# Table of gap between filled and empty levels and defect formation energy for point defects in crystals that contain oxygen

The table lists 7 point defects in crystals that contain oxygen with their gap between filled and empty levels and defect formation energy. Every value comes from my PBEsol calculations in Quantum ESPRESSO.

```
crystal    crystal structure                                                                         defect  gap between filled and empty levels (eV)  defect formation energy (eV)
Li2TaNbO6                 R3                                              Li interstitial, cell of 41 atoms                                       0.0                         -0.56
TiO2                P4_2/mnm                                              Li interstitial, cell of 25 atoms                                       0.0                         -1.20
K2Sn2O3                I2_13                                               K interstitial, cell of 29 atoms                                       0.0                          2.81
InAgPt3O8                R3m                                      O vacancy (site 2 of 4), cell of 25 atoms                                       0.1                          2.61
YAlIn2O6                  R3                                      O vacancy (site 2 of 2), cell of 39 atoms                                       1.8                          4.60
Mg3Zn2O5                R-3m                              Zn-on-Mg antisite (site 1 of 2), cell of 40 atoms                                       2.4                          2.84
Mg2ZnO3               I4/mmm  Mg-on-Zn antisite, +0.75% biaxial strain in the (001) plane, cell of 30 atoms                                       2.8                         -2.82
```

As far as I can tell, knowing the defect formation energy of a crystal in this set tells you little about its gap between filled and empty levels. All defects here are neutral. I computed their energies with atoms exchanged with the pure elements.